For 14 crystals that contain tin, the formation energy and density of states near the Fermi level were calculated with PBE, using GPAW, and are summarised in the table. The mean atomic mass follows directly from the formula of each crystal and is not a calculated result.

```
crystal        structure  formation energy (eV/atom)  DOS within 0.2 eV of the Fermi level (states/eV per atom)  mean atomic mass (u)
TiSnAs2S2           Imm2                     -0.4209                                                        0.5                    63
Pd5SnPb              R3m                     -0.2670                                                        0.6                   123
Ni2CuSn             Cmcm                     -0.1242                                                        0.6                    75
In2Au3Sn            C2/m                     -0.1010                                                        0.4                   157
Hf3Ge2SnC2          P3m1                     -0.0424                                                        0.4                   103
Cu6GeSn             Pmm2                      0.0055                                                        0.3                    72
CuAgSn      half-Heusler                      0.0476                                                        0.4                    97
Si2GeSn             Pmm2                      0.1088                                                        0.1                    62
Fe3Mo3GeSn            Pm                      0.1133                                                        0.7                    81
Ta6SnPb             Pm-3                      0.1167                                                        1.1                   176
GeSn                Fmmm                      0.1474                                                        0.4                    96
GeSnPb2             Pmm2                      0.1887                                                        0.3                   151
Ge5Sn                R32                      0.3023                                                        0.5                    80
Mo3GeSnC3           P3m1                      0.5363                                                        0.5                    64
```

For Mo3GeSnC3, a formation energy of 0.5363 eV/atom is obtained, the highest in the table. The lowest, -0.4209 eV/atom, is obtained for TiSnAs2S2. The density of states near the Fermi level and the formation energy do not appear to be related in any clear way here. If the table is divided, the 8 crystals that contain germanium give a mean formation energy of 0.1700 eV/atom, and the others give -0.1248 eV/atom.